**Crystals of 5 elements: net spin moments per atom**

We consider 16 crystals of 5 elements. Their net spin moments per atom, given in the table, are results of PBE calculations carried out in GPAW. All structures entered the calculations in the form obtained from an earlier relaxation with PBEsol. The column of mean atomic masses is derived from the formulas and not from the calculations.

| crystal | mean atomic mass (u) | net moment per atom (μB) |
|---|---|---|
| BaYCrCuO5 (P4mm) | 46.86 | 0.306 |
| BaYFeCuO5 (P4mm) | 47.29 | 0.485 |
| BaSrZrRuO6 (F-43m) | 51.32 | 0.196 |
| Al6Co2NiCuAg2 (Pmm2) | 51.48 | 0.077 |
| HfTiWMoO8 (Pm) | 52.84 | 0.147 |
| Mn6ZnAgCN (P4mm) | 52.89 | 1.084 |
| Mn6Ga2Fe6AsP (I-42m) | 56.88 | 1.464 |
| Ba4TaNbRu2O12 (I4/mmm) | 60.87 | 0.106 |
| Nb2Co2NiPtSi4 (C222) | 66.98 | 0.041 |
| VNi2Pd3Si2Ge (Pm) | 68.49 | 0.165 |
| MnCdCu4Si2Se8 (Pm) | 69.34 | 0.312 |
| MnFe5Co2NiPt (Pm) | 70.58 | 1.913 |
| CoPd4PtSi2Ge (Pm) | 89.83 | 0.097 |
| Mn2BiSbSe4I2 (Cm) | 101.03 | 1.000 |
| MnCoNi2Pd2Pt2 (Pmmm) | 104.28 | 1.039 |
| LaYCo4Au4As4 (Pm) | 110.79 | 0.100 |

No consistent connection between the net spin moment per atom and the mean atomic mass can be discerned in these data.